# Band gap, refractive index at 193 nm and mean nearest-neighbour distance of crystals that contain aluminium

We ran PBEsol calculations in VASP on 16 crystals that contain aluminium, and what you see in the table are the resulting band gap, refractive index at 193 nm and mean nearest-neighbour distance.

| crystal | structure | band gap (eV) | refractive index at 193 nm | mean nearest-neighbour distance (Å) |
|---|---|---|---|---|
| Ti3NbAl12 | Im-3m | 0.00 | 0.922 | 2.7829 |
| Al7InP8 | P-3m1 | 0.00 | 0.977 | 2.5096 |
| Al6As5N | P31m | 0.69 | 1.262 | 2.2232 |
| Y3AlN | Pm-3m | 0.00 | 1.272 | 2.5577 |
| AlCuTe2 | R3m | 0.00 | 1.336 | 2.5511 |
| Al2Mo3 | P4/mbm | 0.00 | 1.565 | 2.5241 |
| AlAgO2 | R3m | 0.00 | 1.752 | 1.8726 |
| TaNbAl2O8 | P2 | 3.31 | 1.767 | 1.8963 |
| Al3Fe5 | Cmmm | 0.00 | 1.839 | 2.4183 |
| AlAgSe2 | Amm2 | 0.00 | 1.854 | 2.4371 |
| AlAuO2 | R3m | 0.00 | 1.857 | 1.8902 |
| AlGaTeS2 | Pmm2 | 2.18 | 2.054 | 2.3413 |
| AlAg2BS4 | I-4 | 2.02 | 2.372 | 2.1170 |
| NaAl2Ag3B2S8 | C2 | 2.12 | 2.418 | 2.1246 |
| Al3B3SbP2N3 | P31m | 0.51 | 2.718 | 1.7948 |
| Al7InN8 | P-3m1 | 3.68 | 3.446 | 2.0346 |

Now compare refractive index at 193 nm with mean nearest-neighbour distance: crystals with a higher refractive index at 193 nm mostly have a smaller mean nearest-neighbour distance. Against the trend, AlGaTeS2 has a higher refractive index at 193 nm than AlAgO2, 2.054 against 1.752, and a mean nearest-neighbour distance that is larger, 2.3413 Å against 1.8726 Å. Likewise for Al2Mo3 and Al6As5N: Al2Mo3 comes with the higher refractive index at 193 nm (1.565 versus 1.262), and still the mean nearest-neighbour distance of Al2Mo3 is larger than that of Al6As5N, 2.5241 Å as opposed to 2.2232 Å. Measured band gaps are usually larger than those calculated with PBEsol.